# The work function and density of states near the Fermi level of films that contain cobalt

The values in the table below are the work function and density of states near the Fermi level of 12 films that contain cobalt, calculated with revPBE using SIESTA. Before these calculations, the structures were relaxed with PBEsol.

| crystal | crystal structure | film | work function (eV) | DOS within 0.2 eV of the Fermi level (states/eV per atom) |
|---|---|---|---|---|
| CoWP(001) | Pnma | 10.0 Å | 3.92 | 0.64 |
| Al2CoNi(010) | Pmc2_1 | 9.8 Å | 3.94 | 0.53 |
| Fe2CoPd(110) | P4/mmm | 5.7 Å | 4.40 | 0.65 |
| CoNiSi4(101) | P4/mmm | 9.2 Å | 4.89 | 0.22 |
| AlCo(001) | P2_13 | 6.8 Å | 4.27 | 1.36 |
| TiAlCoRh(110) | P4mm | 4.2 Å | 4.15 | 0.72 |
| Co2C(100) | Pnnm | 8.6 Å | 4.12 | 1.30 |
| Mn2CoNiP2(010) | P2_1/m | 6.8 Å | 4.25 | 0.68 |
| FeCoO2(110) | P4/mmm | 4.2 Å | 3.83 | 0.51 |
| CoNiPd(11-20) | P3m1 | 5.2 Å | 4.08 | 1.16 |
| CoCu2(110) | I4/mmm | 3.5 Å | 4.42 | 0.69 |
| MnCoNiPd(110) | Pmm2 | 6.4 Å | 4.46 | 0.88 |

Sorting the table by work function does not bring the density of states near the Fermi level into any recognisable order.